# Films that contain phosphorus: electron affinity, minimum direct gap and ionisation energy

This entry records electron affinity, minimum direct gap and ionisation energy for 12 films that contain phosphorus. None of the values are measured: each comes from an LDA calculation in GPAW. The geometries used here come from an earlier relaxation with PBEsol.

```
crystal           crystal structure                   film  electron affinity (eV)  minimum direct gap (eV)  ionisation energy (eV)
Ga5Sb3AsP(100)                    –  8 Å, P at the surface                     4.2                    0.760                    4.97
Ga3InSb2AsP(010)                 Cm                  6.3 Å                     4.8                    0.415                    4.98
AlGaSbP(11-20)                  R3m                  8.3 Å                     4.2                    1.159                    5.09
BeGeAsP(11-20)                  R3m                  7.5 Å                     4.9                    0.722                    5.18
B4PN3(11-20)                   P3m1                  4.0 Å                     5.1                    0.202                    5.20
In2PN(11-20)                    R3m                  7.6 Å                     4.7                    0.734                    5.29
GaInSbP(11-20)                 P3m1                  4.2 Å                     4.0                    1.436                    5.29
AlGaPN(11-20)                  P3m1                  7.0 Å                     4.5                    1.036                    5.53
AlGaAsP(11-20)                    –  8 Å, P at the surface                     4.5                    1.385                    5.58
GaP(11-20)                 wurtzite                  7.7 Å                     4.0                    1.887                    5.68
CdGeP2(11-20)                   R3m                  4.0 Å                     4.5                    1.272                    5.70
Al3AsP2(11-20)                 P3m1                  3.9 Å                     4.0                    2.203                    6.07
```

By and large, the ionisation energy rises with the minimum direct gap. Crystals whose minimum direct gap is larger tend to have an ionisation energy that is higher. It does not hold for Ga5Sb3AsP(100) against B4PN3(11-20): minimum direct gap 0.760 eV against 0.202 eV, but ionisation energy 4.97 eV against 5.20 eV, so the ionisation energy of Ga5Sb3AsP(100) is lower.